This table contains calculated values of the density and volume per atom for 17 crystals of space group Imm2 that contain sulfur. The calculations were made with PET-MAD-S 1.6 in UPET. Mean atomic masses are taken from the chemical formula and are not results of the calculations.

| crystal | density (g/cm³) | volume per atom (Å³) | mean atomic mass (u) |
|---|---|---|---|
| HfReTe2S2 | 7.698 | 24.6 | 114 |
| Hg3Se2S | 7.680 | 28.5 | 132 |
| SnPb4SeS4 | 7.117 | 26.9 | 115 |
| Lu4Cu4Se7S | 6.405 | 24.9 | 96 |
| GeBi2Te2S2 | 6.308 | 30.5 | 116 |
| Li2Bi2Se3S | 6.113 | 23.8 | 88 |
| Cd4HgTe4S | 5.975 | 33.1 | 119 |
| In4Cu4Se5S3 | 5.378 | 23.2 | 75 |
| Cd5TeSeS3 | 5.162 | 27.8 | 86 |
| Cd2PbS3 | 5.160 | 28.3 | 88 |
| Zn2CdSeS2 | 4.773 | 22.4 | 64 |
| ZnCd4S5 | 4.658 | 24.1 | 68 |
| Al4Cu4Se7S | 4.650 | 21.1 | 59 |
| Be4CdSe4S | 4.434 | 18.6 | 50 |
| NaInCuS3 | 4.182 | 19.7 | 50 |
| LiInCuS3 | 4.141 | 18.8 | 47 |
| KInCuS3 | 4.044 | 21.5 | 52 |

The mean atomic mass mostly increases along with the volume per atom. An exception is Cd5TeSeS3: its volume per atom is larger than that of HfReTe2S2 (27.8 Å³ against 24.6 Å³), yet its mean atomic mass is lower (86 u against 114 u). The tendency is likewise not followed by Cd2PbS3 when compared with SnPb4SeS4. With 28.3 Å³ against 26.9 Å³, the volume per atom of Cd2PbS3 is larger, while its mean atomic mass of 88 u is lower than the mean atomic mass of 115 u found for SnPb4SeS4. The 4 crystals that contain tellurium have a mean volume per atom of 29.0 Å³, the others one of 23.2 Å³. A similar volume per atom does not imply a similar mean atomic mass: Hg3Se2S and Cd2PbS3 have 28.5 Å³ and 28.3 Å³ but 132 u and 88 u. The volume per atom ranges from 18.6 Å³ for Be4CdSe4S to 33.1 Å³ for Cd4HgTe4S.

The calculations do not indicate whether each crystal can be made, and some of those listed exist only on paper.